Here are isotopically pure lattice thermal conductivity at 300 K and lattice parameter a for 12 crystals of space group P6_3/mmc. The calculations used PET-OMat-S+D3(BJ) and were carried out in UPET 0.3.1. The mean atomic mass is not a result of the calculations. It follows from the formula.

```
crystal	lattice thermal conductivity at 300 K, single isotopes (W/(m K))	mean atomic mass (u)	a (Å)
NaBeBi	5.2	80.33	4.253
NaBeAs	11.9	35.64	3.793
NaNbS2	14.2	45.00	3.386
InAgO2	16.1	63.67	3.303
NaBeP	16.9	20.99	3.643
MoSe2	32.7	84.63	3.277
WSe2	37.6	113.93	3.279
AlAgO2	45.0	41.71	2.884
MoS2	74.2	53.36	3.149
CoAgO2	76.9	49.70	2.867
WS2	177.7	82.65	3.153
MoN2	244.3	41.32	2.896
```

The isotopically pure lattice thermal conductivity at 300 K ranges from 5.2 W/(m K) for NaBeBi to 244.3 W/(m K) for MoN2. Where the isotopically pure lattice thermal conductivity at 300 K is higher, the lattice parameter a is usually smaller.

WS2 and AlAgO2 are one exception to this. The isotopically pure lattice thermal conductivity at 300 K of WS2 is higher (177.7 W/(m K) against 45.0 W/(m K)). Its lattice parameter a is larger (3.153 Å against 2.884 Å). The mean isotopically pure lattice thermal conductivity at 300 K is 12.0 W/(m K) for the 4 crystals that contain sodium. For the remaining crystals it is 88.1 W/(m K).